Crystals of space group P4/mmm: product of resistivity and mean free path, basal-plane Drude plasma energy and density of states near the Fermi level

The table lists the product of resistivity and mean free path, basal-plane Drude plasma energy and density of states near the Fermi level of 8 crystals of space group P4/mmm, all calculated with LDA in VASP. Relaxation of the crystal structures had been done beforehand with PBEsol.

<table>
<tr><th>crystal</th><th>resistivity × mean free path (×10⁻¹⁶ Ω m²)</th><th>basal-plane Drude plasma energy (eV)</th><th>DOS within 0.2 eV of the Fermi level (states/eV per atom)</th></tr>
<tr><td>HfTiC2</td><td>25.003</td><td>3.5</td><td>0.15</td></tr>
<tr><td>TiTaC2</td><td>9.402</td><td>6.2</td><td>0.30</td></tr>
<tr><td>CuAu</td><td>8.240</td><td>8.2</td><td>0.30</td></tr>
<tr><td>TiNbC2</td><td>9.533</td><td>5.8</td><td>0.32</td></tr>
<tr><td>TiTaGe2</td><td>12.568</td><td>4.2</td><td>0.60</td></tr>
<tr><td>CuMo</td><td>5.952</td><td>8.8</td><td>0.68</td></tr>
<tr><td>NiCu</td><td>6.642</td><td>6.2</td><td>1.44</td></tr>
<tr><td>CuIr</td><td>4.407</td><td>8.1</td><td>1.49</td></tr>
</table>

In general, a higher basal-plane Drude plasma energy goes with a smaller product of resistivity and mean free path in this table. Compare CuAu and NiCu. Although the basal-plane Drude plasma energy of CuAu is higher (8.2 eV against 6.2 eV), its product of resistivity and mean free path (8.240 ×10⁻¹⁶ Ω m²) is larger than the 6.642 ×10⁻¹⁶ Ω m² of NiCu.